**Shear modulus, transverse speed of sound and volume per atom in a set of crystals of space group P2_1/c**

For 17 crystals of space group P2_1/c, the shear modulus, transverse speed of sound and volume per atom were calculated with PBEsol, using the unnamed plane-wave code, and are listed in the table.

| crystal | shear modulus (GPa) | transverse speed of sound (km/s) | volume per atom (Å³) |
|---|---|---|---|
| ZrSe2 | 28.12 | 2.2 | 22.69 |
| RbSeCF3 | 3.79 | 1.1 | 21.82 |
| HgP4 | 20.83 | 2.0 | 20.83 |
| CdP4 | 29.73 | 2.8 | 20.07 |
| IrSnSe | 76.92 | 2.7 | 20.02 |
| ZnP4 | 37.43 | 3.3 | 17.75 |
| NiPtAs4 | 78.36 | 2.9 | 16.70 |
| RbCOF3 | 5.54 | 1.4 | 15.80 |
| RuOsP4 | 155.81 | 4.4 | 14.42 |
| Ca2GeO4 | 34.80 | 3.1 | 14.13 |
| Al4RuOs | 87.78 | 3.3 | 13.87 |
| Ca2SiO4 | 43.11 | 3.7 | 13.32 |
| HfO2 | 100.54 | 3.1 | 11.42 |
| MgSc2GeO6 | 92.57 | 4.4 | 9.96 |
| BeCuN | 45.99 | 3.1 | 9.93 |
| GeSnO4 | 118.12 | 4.1 | 9.88 |
| TiO2 | 102.23 | 4.7 | 9.54 |

- On the whole, the volume per atom and the transverse speed of sound move in opposite directions: a larger volume per atom mostly goes with a lower transverse speed of sound.
- For RuOsP4 and BeCuN, the relation is reversed. The volume per atom of RuOsP4 is larger (14.42 Å³ against 9.93 Å³), but its transverse speed of sound is higher (4.4 km/s against 3.1 km/s).
- A further case is CdP4 compared with RbCOF3. Although CdP4 has the larger volume per atom (20.07 Å³ versus 15.80 Å³), its transverse speed of sound is higher, at 2.8 km/s versus 1.4 km/s.
- At 22.69 Å³, the volume per atom of ZrSe2 is the largest in the set. At the other end is TiO2, with 9.54 Å³.
- The 3 crystals that contain selenium have a mean volume per atom of 21.51 Å³, while the others have a mean of 14.12 Å³.
- Replacing one element by the next in its group raises the volume per atom every time in this series: ZnP4 17.75 Å³, CdP4 20.07 Å³, HgP4 20.83 Å³.